The following table presents calculated values of the minimum direct gaps for 7 crystals of space group P2_1/c. The calculations were performed in GPAW with HSE06@PBE. The calculations were performed on crystal structures that had first been relaxed with r2SCAN+D3(BJ). The mean atomic mass listed in the table is not a result of the calculations but follows directly from the chemical formula.

<table>
<tr><th>crystal</th><th>mean atomic mass (u)</th><th>minimum direct gap (eV)</th></tr>
<tr><td>SbTeI</td><td>125</td><td>1.4</td></tr>
<tr><td>Te3Cl2</td><td>91</td><td>1.9</td></tr>
<tr><td>SnBr4</td><td>88</td><td>3.7</td></tr>
<tr><td>Se</td><td>79</td><td>2.0</td></tr>
<tr><td>GeBr4</td><td>78</td><td>4.2</td></tr>
<tr><td>SiBr4</td><td>70</td><td>5.4</td></tr>
<tr><td>S3Cl2</td><td>33</td><td>2.8</td></tr>
</table>

A tendency can be observed for the minimum direct gap to be smaller in crystals whose mean atomic mass is higher, though not without exceptions. Compared with S3Cl2, GeBr4 has the higher mean atomic mass (78 u against 33 u) and nevertheless the larger minimum direct gap (4.2 eV against 2.8 eV), contrary to the tendency.